A comparison of maximum atomic spin moment, outward shift of the neighbours and defect formation energy among point defects in crystals that contain aluminium

The entries of the following table give the maximum atomic spin moment, outward shift of the neighbours and defect formation energy of 7 point defects in crystals that contain aluminium, as computed with PBEsol in VASP 6.6.1.

| crystal | crystal structure | defect | max. spin moment of an atom (μB) | mean outward shift of neighbours (Å) | defect formation energy (eV) |
|---|---|---|---|---|---|
| AlInO3 | P6_3/mmc | Al vacancy, cell of 29 atoms | 0.46 | 0.20 | 12.020 |
| ScAl2InN4 | P2/m | Sc vacancy, cell of 31 atoms | 0.10 | 0.12 | 8.210 |
| Al2CuO4 | Imma | Cu-on-Al antisite (6-fold site), cell of 28 atoms | 0.75 | 0.10 | 6.799 |
| Al5NiW2 | P4/mmm | Al-on-W antisite (next to 8 Al and 4 Ni), cell of 32 atoms | 0.00 | −0.01 | −0.024 |
| Al4CoNiRu2 | R-3m | Ni-on-Al antisite (14-fold site), cell of 32 atoms | 0.52 | −0.02 | 2.065 |
| GaAlN2 | P3m1 | N vacancy (next to 3 Al and 1 Ga), cell of 35 atoms | 0.16 | −0.02 | 5.504 |
| AlGaInP3 | Imm2 | In vacancy, cell of 29 atoms | 0.11 | −0.35 | 3.856 |

- The defect formation energy ranges from −0.024 eV for the Al-on-W antisite in Al5NiW2 to 12.020 eV for the Al vacancy in AlInO3.
- The defect formation energy and the outward shift of the neighbours broadly rise together. Where the defect formation energy is higher, the outward shift of the neighbours is usually larger too.
- A counterexample is provided by the In vacancy in AlGaInP3, whose defect formation energy of 3.856 eV is higher than the −0.024 eV of the Al-on-W antisite in Al5NiW2, while its outward shift of the neighbours of −0.35 Å is smaller than that of the Al-on-W antisite in Al5NiW2, which is −0.01 Å.
- The 3 crystals that contain indium have a mean defect formation energy of 8.029 eV, while the mean for the remaining crystals is 3.586 eV.